### Computed values of maximum zone-centre phonon frequency without LO shift and density: crystals of space group P3m1 that contain arsenic

The table lists maximum zone-centre phonon frequency without LO shift and density for 13 crystals of space group P3m1 that contain arsenic, calculated with PET-OMAD-S in UPET.

| crystal | max. phonon at Γ, no LO shift (cm⁻¹) | density (g/cm³) |
|---|---|---|
| B3AsPN | 954.20 | 4.072 |
| Ga3In2AsN6 | 688.09 | 6.247 |
| Ga6AsPN4 | 652.05 | 5.636 |
| In3B3Sb5As | 612.13 | 6.455 |
| HfMoAsC | 592.83 | 10.651 |
| GaIn3AsN3 | 553.10 | 6.502 |
| Al2Ga4As3P3 | 427.16 | 4.194 |
| AlGa2Sb2As | 351.12 | 5.031 |
| GaAlAs2 | 348.26 | 4.483 |
| Al4Sb3As | 344.28 | 4.137 |
| Mg2CdAsP | 298.02 | 4.339 |
| Ga5InAs6 | 262.00 | 5.347 |
| Ga2SbAs | 237.52 | 5.459 |

The data give no consistent trend of density with maximum zone-centre phonon frequency without LO shift. The highest density in the table belongs to HfMoAsC (10.651 g/cm³), the lowest density to B3AsPN (4.072 g/cm³).